**Mean nearest-neighbour distance and electron affinity of films with (010) faces that contain phosphorus**

We calculated the mean nearest-neighbour distance and electron affinity of 7 films with (010) faces that contain phosphorus with PBEsol. The calculations were run in the unnamed code. The results are in the table.

| crystal | crystal structure | film | mean nearest-neighbour distance (Å) | electron affinity (eV) |
|---|---|---|---|---|
| AlBP2(010) | Cm | 6.6 Å | 2.00 | 4.403 |
| Ga5InP6(010) | Cm | 5.8 Å | 2.35 | 5.129 |
| Al3SbAsP(010) | Cm | 4.1 Å | 2.38 | 3.817 |
| GaSbP2(010) | Ima2 | 9.6 Å | 2.39 | 4.033 |
| Ga4SbAsP2(010) | Cm | 6.0 Å | 2.39 | 4.947 |
| AlGa4As4P(010) | Cm | 6.0 Å | 2.40 | 4.975 |
| AlIn2SbP2(010) | Imm2 | 10.6 Å | 2.52 | 4.307 |

The mean nearest-neighbour distance does not tell us much about the electron affinity in this table. There is no clear pattern. A similar mean nearest-neighbour distance does not mean a similar electron affinity. GaSbP2(010) and AlGa4As4P(010) have 2.39 Å and 2.40 Å for mean nearest-neighbour distance. For electron affinity they have 4.033 eV and 4.975 eV.